## Effective electron mass and volume per atom for a set of crystals that contain aluminium

We consider 13 crystals that contain aluminium. Their effective electron mass and volume per atom, given in the table, are results of LDA calculations carried out in SIESTA 5.4.2. The mean atomic mass in the table is not a result of the calculations. It follows directly from the chemical formula.

```
crystal,structure,mean atomic mass (u),electron mass (mₑ),volume per atom (Å³)
ScAl3O6,R3,22.2,2.352,8.987
RbHf2AlO6,P4/mmm,56.5,0.478,13.796
LiAlS2,I-42d,24.5,0.407,19.074
AlBN2,R3m,16.5,0.396,8.021
Al2GaN3,I-4m2,27.6,0.377,10.531
ScAlN2,C2/m,25.0,0.327,9.624
Al2GaN3,P3m1,27.6,0.325,10.540
Al6AsN5,P31m,25.6,0.289,11.685
ZnAl2Ga2CdO8,Imm2,35.7,0.281,10.237
Al2Ga3InN6,P3m1,38.5,0.213,11.492
AlGa2BAs4,Pm,59.6,0.213,20.035
AlIn2N3,Imm2,49.8,0.121,13.412
AlInAsP,Pm,61.9,0.108,23.840
```

On the whole, crystals with a higher mean atomic mass have a smaller effective electron mass. Consider, as a counterexample, RbHf2AlO6 and Al6AsN5. The mean atomic mass is 56.5 u for RbHf2AlO6 and 25.6 u for Al6AsN5, whereas the effective electron mass is 0.478 mₑ and 0.289 mₑ, so the effective electron mass of RbHf2AlO6 is larger despite its higher mean atomic mass. The effective electron mass is largest for ScAl3O6, which reaches 2.352 mₑ, and smallest for AlInAsP, which has 0.108 mₑ.